Table of longitudinal speed of sound and shear modulus for crystals of four elements

The longitudinal speed of sound and shear modulus in this table belong to 8 crystals of four elements and result from calculations with PET-OMat-S in UPET.

```
crystal             longitudinal speed of sound (km/s)  shear modulus (GPa)
TiWSnTe6 (Cm)                                      2.1                10.97
BaMnBiP (I4/mmm)                                   2.7                17.85
Mg3ZnCd2Te6 (Cm)                                   3.4                13.37
Al3CoPtIr (P4mm)                                   5.0                57.86
FeCoNiCu (Pmm2)                                    5.4                67.57
B8BiSb3As4 (I-4m2)                                 6.1                87.84
Ta3Nb3P4N2 (P1)                                    6.2               108.92
Al6GaBP8 (P1)                                      7.8                53.13
```

- The shear modulus ranges from 10.97 GPa for TiWSnTe6 up to 108.92 GPa for Ta3Nb3P4N2.
- Sort the table by shear modulus, and the longitudinal speed of sound mostly increases along with it.
- The tendency breaks for FeCoNiCu and Al6GaBP8. With 67.57 GPa against 53.13 GPa, the shear modulus of FeCoNiCu is higher, yet its longitudinal speed of sound (5.4 km/s) is lower than that of Al6GaBP8 (7.8 km/s).

Whether all of these crystals can be made is a question these calculations do not answer. Some exist only on paper.